### Sulfur interstitials, maximum shift of a host atom and defect formation energy

The table lists the maximum shift of a host atom and defect formation energy of 6 sulfur interstitials, calculated with r2SCAN in the unnamed plane-wave code.

| crystal | crystal structure | defect | max. shift of a host atom (Å) | defect formation energy (eV) |
|---|---|---|---|---|
| CuAsS | Pnma | S interstitial, cell of 25 atoms | 1.06 | 1.50 |
| Ga3In2P3S3 | Pmm2 | S interstitial, cell of 34 atoms | 1.35 | 0.77 |
| GdS | rock salt | S interstitial, cell of 33 atoms | 0.37 | 5.79 |
| ZnS | R3m | S interstitial, cell of 31 atoms | 1.22 | 4.47 |
| ZnCd2Se2S | I-4m2 | S interstitial, cell of 31 atoms | 1.18 | 1.34 |
| MnS | I-4m2 | S interstitial, cell of 33 atoms | 0.44 | 4.61 |

Highest value of defect formation energy: the S interstitial in GdS, 5.79 eV. Lowest value: the S interstitial in Ga3In2P3S3, 0.77 eV. In most cases, a crystal whose maximum shift of a host atom is larger has a lower defect formation energy. Compare the S interstitial in ZnS with the S interstitial in CuAsS: the maximum shift of a host atom is 1.22 Å and 1.06 Å, so the S interstitial in ZnS has the larger maximum shift of a host atom. The defect formation energy of the S interstitial in ZnS (4.47 eV) is nevertheless higher than that of the S interstitial in CuAsS (1.50 eV). Convention: neutral defects, with energies for atoms exchanged with the pure elements.